## Maximum shift of a host atom and defect formation energy calculated for point defects in crystals that contain potassium

The table gives the maximum shift of a host atom and defect formation energy calculated for 17 point defects in crystals that contain potassium. The calculations were performed with MACE at the MACE-MPA-0+D3(BJ) level.

| crystal | crystal structure | defect | max. shift of a host atom (Å) | defect formation energy (eV) |
|---|---|---|---|---|
| K3TaNb2O9 | P4mm | O vacancy (site 5 of 6), cell of 29 atoms | 0.12 | 5.60 |
| K2TaNbO6 | Amm2 | O vacancy (site 4 of 5), cell of 29 atoms | 0.14 | 5.06 |
| KLaTi2O6 | Amm2 | O vacancy (site 2 of 3), cell of 39 atoms | 0.15 | 4.26 |
| KBr | CsCl type | K vacancy, cell of 31 atoms | 0.17 | 3.34 |
| K6Si2O7 | P2_1/c | O vacancy (site 4 of 4), cell of 29 atoms | 0.19 | 6.20 |
| K3Ta2NbO9 | P-3m1 | Ta vacancy, cell of 29 atoms | 0.20 | 17.03 |
| CsK3Cl4 | Pm-3m | K vacancy, cell of 31 atoms | 0.22 | 3.20 |
| K2NaNb3O9 | P3m1 | O vacancy (site 3 of 3), cell of 29 atoms | 0.29 | 4.62 |
| RbKIBr | P4/mmm | Br vacancy, cell of 31 atoms | 0.29 | 3.60 |
| K2CaC2O6 | R-3m | K vacancy, cell of 32 atoms | 0.34 | 3.55 |
| KBe2BO3F2 | R32 | O interstitial, cell of 37 atoms | 0.55 | 1.82 |
| RbKSn2O3 | R-3m | Sn vacancy, cell of 27 atoms | 0.63 | 2.91 |
| KPH2SO3 | Cm | O vacancy (next to 1 H), cell of 31 atoms | 0.95 | 3.85 |
| KNaBr2F8 | I422 | Li interstitial, cell of 25 atoms | 1.10 | −3.10 |
| KNa5S6 | Amm2 | Na-on-S antisite (site 1 of 2), cell of 36 atoms | 1.50 | 0.11 |
| KBa3Ru2O9 | P6_3/mmc | O interstitial, cell of 31 atoms | 1.78 | −0.21 |
| K4NaCl5 | I4/m | K interstitial, cell of 31 atoms | 2.60 | 0.44 |

- The highest defect formation energy in the table is found for the Ta vacancy in K3Ta2NbO9 (17.03 eV), and the lowest for the Li interstitial in KNaBr2F8 (−3.10 eV).
- In most cases, the defect formation energy is lower where the maximum shift of a host atom is larger.
- Contrary to this tendency, the O vacancy in K2NaNb3O9 has a larger maximum shift of a host atom than the K vacancy in KBr (0.29 Å against 0.17 Å), while its defect formation energy is higher (4.62 eV against 3.34 eV).
- When the crystals are grouped, the 3 that contain tantalum show a mean defect formation energy of 9.23 eV, while the remainder show 2.47 eV.

Only neutral defects are treated here. Their energies are referenced to the pure elements, with which atoms are exchanged.